Listed here are 8 crystals of space group P3m1 together with their isotopically pure lattice thermal conductivity at 300 K and volume per atom, each value having been calculated at the r2SCAN level in the unnamed plane-wave code.

| crystal | lattice thermal conductivity at 300 K, single isotopes (W/(m K)) | volume per atom (Å³) |
|---|---|---|
| Cd3Se2S | 6 | 27.676 |
| AlIn5Sb3As3 | 9 | 30.794 |
| In3SbAsP | 13 | 29.707 |
| Zn8SO7 | 21 | 12.608 |
| Al3Ga3Sb5As | 25 | 28.032 |
| GaB2Sb3 | 47 | 21.419 |
| Al6As5P | 58 | 22.485 |
| AlGa7N8 | 148 | 11.249 |

As a rule, those crystals whose isotopically pure lattice thermal conductivity at 300 K is higher have a volume per atom that is smaller. Not every pair follows the trend. In3SbAsP, whose isotopically pure lattice thermal conductivity at 300 K is higher than that of Cd3Se2S (13 W/(m K) versus 6 W/(m K)), has a volume per atom of 29.707 Å³, which is larger than the 27.676 Å³ found for Cd3Se2S. Those 4 crystals in the table that contain arsenic average 27.755 Å³ in volume per atom, while the others average 18.238 Å³.